**Data set: germanium vacancies and their defect formation energy and outward shift of the neighbours**

This exercise uses calculated data for 8 germanium vacancies. The table gives defect formation energy and outward shift of the neighbours, obtained with PET-OMat-S in UPET 0.3.1.

| crystal | crystal structure | defect | defect formation energy (eV) | mean outward shift of neighbours (Å) |
|---|---|---|---|---|
| GeSb2Te3Se | – | Ge vacancy, sheet, cell of 27 atoms | 1.0 | 0.08 |
| SiGe5N8 | Cc | Ge vacancy (site 3 of 5), cell of 27 atoms | 8.9 | 0.08 |
| Si3Ge7 | R3m | Ge vacancy (site 1 of 7), cell of 39 atoms | 2.6 | −0.62 |
| Si4GeC3 | Pm | Ge vacancy (site 2 of 2), cell of 31 atoms | 0.2 | −0.30 |
| Si5Ge3Sn4 | Cm | Ge vacancy (next to 3 Si and 1 Sn), cell of 35 atoms | 1.7 | −0.67 |
| Si5Ge3 | R3m | Ge vacancy (site 1 of 3), cell of 31 atoms | 3.5 | −0.18 |
| SiGe7 | P3m1 | Ge vacancy (site 3 of 7), cell of 71 atoms | 2.6 | −0.38 |
| Si7Ge4Sn | Cm | Ge vacancy (site 1 of 4), cell of 23 atoms | 1.7 | −0.23 |

Plotting the defect formation energy against the outward shift of the neighbours would give a scattered picture. In this table the two show no clear connection. The defects have no net charge. Atoms removed or added are exchanged with the pure elements.